HSE06 calculations in the unnamed code gave the effective hole mass and Debye temperature listed here for 13 crystals that contain silicon.

```json
[
  {"crystal": "LiCdAgSiS4", "structure": "I-4", "hole mass (mₑ)": 1.085, "elastic Debye temperature (K)": 282},
  {"crystal": "ScSiO", "structure": "R-3m", "hole mass (mₑ)": 0.801, "elastic Debye temperature (K)": 633},
  {"crystal": "LuSiO", "structure": "R-3m", "hole mass (mₑ)": 0.618, "elastic Debye temperature (K)": 408},
  {"crystal": "ZnAl2SiAs4", "structure": "I-42m", "hole mass (mₑ)": 0.269, "elastic Debye temperature (K)": 388},
  {"crystal": "Si3Ge2SnN8", "structure": "Pm", "hole mass (mₑ)": 1.290, "elastic Debye temperature (K)": 629},
  {"crystal": "MgCu2SiSe2S2", "structure": "Fmm2", "hole mass (mₑ)": 0.559, "elastic Debye temperature (K)": 320},
  {"crystal": "MgSiSbAs", "structure": "I2_12_12_1", "hole mass (mₑ)": 0.215, "elastic Debye temperature (K)": 293},
  {"crystal": "Si2Ge3SnN8", "structure": "Pm", "hole mass (mₑ)": 1.369, "elastic Debye temperature (K)": 595},
  {"crystal": "ZnSiP2", "structure": "P-4m2", "hole mass (mₑ)": 0.299, "elastic Debye temperature (K)": 509},
  {"crystal": "Zn3SiGe2P6", "structure": "C2", "hole mass (mₑ)": 0.252, "elastic Debye temperature (K)": 458},
  {"crystal": "NaCdAgSiS4", "structure": "I-4", "hole mass (mₑ)": 1.224, "elastic Debye temperature (K)": 251},
  {"crystal": "CdCuAgSiS4", "structure": "I-4", "hole mass (mₑ)": 0.580, "elastic Debye temperature (K)": 286},
  {"crystal": "Zn3Si2GeP6", "structure": "C2", "hole mass (mₑ)": 0.279, "elastic Debye temperature (K)": 482}
]
```

The effective hole mass says little about the Debye temperature in this set of crystals. At 1.369 mₑ, the effective hole mass of Si2Ge3SnN8 is the largest in the table. At 0.215 mₑ, that of MgSiSbAs is the smallest.